# A table of crystals of three elements with their minimum direct gaps

Calculations with HSEsol in VASP give the minimum direct gaps for the 14 crystals of three elements in the table below. The atomic positions and cell shapes come from an earlier relaxation with LDA. Unlike the other columns, the mean atomic mass needs no calculation of this kind, since the formula alone fixes it.

```
crystal          structure  mean atomic mass (u)  minimum direct gap (eV)
Hg2SnSe4               I-4                   119                      0.8
Cd4TeSe3                Cm                   102                      1.3
In4As3P              P-43m                    89                      0.8
PbTiO3    cubic perovskite                    61                      2.7
ScNbO4               P-4m2                    34                      3.5
LaNbO4               P-4m2                    49                      3.3
Si7PbC8               P3m1                    31                      1.9
NbAlO4               P-4m2                    31                      3.6
In3Sb2As             I-4m2                   110                      0.3
YAlO3                 P3m1                    33                      4.9
K2NiAs2               Cmcm                    57                      1.4
CsSrF3    cubic perovskite                    56                      8.5
W2MoSi6               C222                    70                      1.0
Cd6TeSe5                R3                   100                      1.5
```

On the whole, the minimum direct gap is smaller where the mean atomic mass is higher, although this is a tendency and not a strict rule. One exception: CsSrF3 has a higher mean atomic mass than Si7PbC8 (56 u against 31 u), while its minimum direct gap is larger (8.5 eV against 1.9 eV). The minimum direct gap ranges from 0.3 eV for In3Sb2As up to 8.5 eV for CsSrF3. The mean minimum direct gap is 0.8 eV for the 3 crystals that contain arsenic and 3.0 eV for all the others.